# Point defects in crystals that contain aluminium, defect formation energy and outward shift of the neighbours

The table below gives defect formation energy and outward shift of the neighbours for 11 point defects in crystals that contain aluminium, all calculated with PET-OMat-S using UPET.

| crystal | crystal structure | defect | defect formation energy (eV) | mean outward shift of neighbours (Å) |
|---|---|---|---|---|
| InAlN2 | P3m1 | Al-on-In antisite, cell of 36 atoms | -3.2 | -0.20 |
| Al4Ni2AgRu | R-3m | Ru-on-Ni antisite, cell of 32 atoms | -0.2 | 0.01 |
| AlCu | R-3m | Al-on-Cu antisite, cell of 32 atoms | 0.6 | 0.03 |
| Al10WMo | P312 | Mo-on-Al antisite (site 2 of 5), cell of 36 atoms | 0.7 | 0.00 |
| TiAl5CoMo | P4/mmm | Co-on-Al antisite (next to 8 Al and 4 Mo), cell of 32 atoms | 1.1 | -0.03 |
| Al6Cu3Pt | P3m1 | Al-on-Cu antisite (site 2 of 3), cell of 30 atoms | 1.4 | 0.05 |
| AlBAs2 | P-4m2 | As-on-Al antisite, cell of 32 atoms | 2.2 | 0.11 |
| GaAlP2 | R3m | P-on-Al antisite, cell of 28 atoms | 3.0 | 0.02 |
| Al6GaP7 | R3m | Al-on-P antisite (site 7 of 7), cell of 42 atoms | 4.0 | 0.19 |
| GaAl3N4 | Pm-3m | N vacancy (next to 6 Al), cell of 31 atoms | 4.5 | 0.01 |
| AlGaO3 | R3m | Al vacancy (6-fold site), cell of 39 atoms | 10.5 | 0.24 |

Crystals with a larger outward shift of the neighbours mostly have a higher defect formation energy as well, though not in every case. One case against the trend: for the Al-on-Cu antisite in Al6Cu3Pt the outward shift of the neighbours is 0.05 Å and the defect formation energy is 1.4 eV, for the N vacancy in GaAl3N4 the outward shift of the neighbours is 0.01 Å and the defect formation energy is 4.5 eV. The larger outward shift of the neighbours here comes with the lower defect formation energy. The Ru-on-Ni antisite in Al4Ni2AgRu and the Co-on-Al antisite in TiAl5CoMo likewise do not fit. Of the two, the Ru-on-Ni antisite in Al4Ni2AgRu has the larger outward shift of the neighbours, 0.01 Å as opposed to -0.03 Å, yet I get a defect formation energy of -0.2 eV for the Ru-on-Ni antisite in Al4Ni2AgRu, which is lower than the 1.1 eV of the Co-on-Al antisite in TiAl5CoMo. Defect formation energy ranges from -3.2 eV for the Al-on-In antisite in InAlN2 up to 10.5 eV for the Al vacancy in AlGaO3. All defects here are neutral. Their energies refer to exchanging atoms with the pure elements.